The table below gives density and Young's modulus for 10 crystals that contain germanium, calculated with PET-OMAD-S using UPET.

```
crystal        structure  density (g/cm³)  Young's modulus (GPa)
Ge3Sn5C2           I-4m2            6.094                  78.63
GePb2C              P3m1            8.423                  45.85
HfSiGeC             P3m1            6.816                 120.77
GeS            rock salt            4.566                  93.81
V12CdHgGe2          Fm-3            8.065                 147.95
Si3Ge7               R3m            4.512                 107.64
W3Si5Ge             Fmm2           10.348                 390.41
GePb2C2              R3m            9.244                  64.32
ZrTiSiGe              Pm            6.070                 202.23
Ca2Ge       antifluorite            2.821                  45.95
```

The Young's modulus and the density do not follow each other in any clear way here. The Young's modulus is almost the same for GePb2C (45.85 GPa) and Ca2Ge (45.95 GPa), yet the density differs clearly, 8.423 g/cm³ against 2.821 g/cm³.